# Results for films with (111) faces: work function, surface energy and density of states near the Fermi level

We calculated the work function, surface energy and density of states near the Fermi level of 7 films with (111) faces with PBE in GPAW 26.7.0 and give the results in the table.

```
crystal     crystal structure    film  work function (eV)  surface energy (J/m²)  DOS within 0.2 eV of the Fermi level (states/eV per atom)
Ta(111)                   bcc  16.3 Å               3.852                   2.74                                                      1.262
LuH2(111)            fluorite  14.5 Å               2.978                   0.86                                                      0.161
Pd(111)                   fcc   9.1 Å               5.276                   1.30                                                      2.314
Ru(111)                   fcc   8.8 Å               4.898                   2.43                                                      1.709
Ni3Si(111)         Cu3Au type  10.1 Å               4.989                   1.91                                                      0.968
LiZn(111)               Fd-3m  10.7 Å               2.799                   0.68                                                      0.371
Al2Pd(111)       antifluorite   6.9 Å               4.214                   1.14                                                      0.465
```

No crystal here has a surface energy above that of Ta(111), which is 2.74 J/m², and none has one below that of LiZn(111), which is 0.68 J/m². On the whole, the density of states near the Fermi level rises with the surface energy: where the surface energy is higher, the density of states near the Fermi level tends to be higher too. One case against the tendency: Ta(111) has a surface energy of 2.74 J/m² and Pd(111) one of 1.30 J/m², but the density of states near the Fermi level of Ta(111) (1.262 states/eV per atom) is lower than that of Pd(111) (2.314 states/eV per atom).